This memo covers 9 crystals of space group I-42d. Their volume per atom and band gap were calculated with VASP using BEEF-vdW, and the results are tabulated below. The mean atomic mass column comes from the formula alone and involves no calculation.

| crystal | mean atomic mass (u) | volume per atom (Å³) | band gap (eV) |
|---|---|---|---|
| ScCuS2 | 43 | 21.653 | 1.245 |
| GaCuS2 | 49 | 19.538 | 0.734 |
| AlAgS2 | 50 | 22.047 | 2.049 |
| Mg2TeSe | 64 | 30.776 | 2.344 |
| GaAuS2 | 83 | 22.313 | 0.000 |
| CuBiS2 | 84 | 25.403 | 0.398 |
| Zn2TeSe | 84 | 27.010 | 0.973 |
| AlCuTe2 | 86 | 28.693 | 1.059 |
| AlAgTe2 | 98 | 32.171 | 1.106 |

There is a general tendency for the mean atomic mass to be higher where the volume per atom is larger. Compare Mg2TeSe with CuBiS2: volume per atom 30.776 Å³ against 25.403 Å³, mean atomic mass 64 u against 84 u. Here the larger volume per atom comes with a lower mean atomic mass, contrary to the tendency. AlAgS2 and GaAuS2 have nearly the same volume per atom (22.047 Å³ and 22.313 Å³) but clearly different mean atomic masses (50 u and 83 u).